The mean nearest-neighbour distance and density given here for 11 crystals of three elements are computed values. They come from PBE calculations carried out with Quantum ESPRESSO. The mean atomic mass is given for reference. It is obtained from the formula, not from the calculations.

```
crystal   structure  mean atomic mass (u)  mean nearest-neighbour distance (Å)  density (g/cm³)
Zn2SnO4        Imma                 44.78                                2.046             6.14
Ga4P3N           Cm                 48.23                                2.188             4.36
TaZnB4         Pmmm                 48.26                                1.990             8.77
Ti4SiGe       P-6m2                 48.70                                2.602             5.23
Cu3RhN        Pm-3m                 61.51                                2.090             8.88
La2WO6          R-3                 61.96                                2.028             4.99
TaNb3N4        R-3m                 64.46                                2.200             9.90
Mn6PdIr       P-6m2                 78.53                                2.430            11.05
AlIn3Sb4      P-43m                107.31                                2.777             5.12
Hg6PbS7         R3m                116.80                                2.610             6.89
LaTaTe       P4/nmm                149.15                                3.054             8.34
```

The mean nearest-neighbour distance of LaTaTe is the largest in this set, at 3.054 Å. At the other end, TaZnB4 has a mean nearest-neighbour distance of 1.990 Å. In this table, mean nearest-neighbour distance and mean atomic mass mostly rise together. A few crystals may depart from this. Compare Ga4P3N with La2WO6. The mean nearest-neighbour distance is 2.188 Å for Ga4P3N and 2.028 Å for La2WO6. The mean atomic mass, however, is 48.23 u for Ga4P3N and 61.96 u for La2WO6, so that of Ga4P3N is lower. Zn2SnO4 and TaZnB4 likewise depart from the tendency. Of the two, Zn2SnO4 has the larger mean nearest-neighbour distance (2.046 Å against 1.990 Å). Its mean atomic mass (44.78 u) is still lower than that of TaZnB4 (48.26 u). In mean nearest-neighbour distance, Ti4SiGe and Hg6PbS7 are almost the same, with 2.602 Å and 2.610 Å. In mean atomic mass, they differ markedly, with 48.70 u and 116.80 u.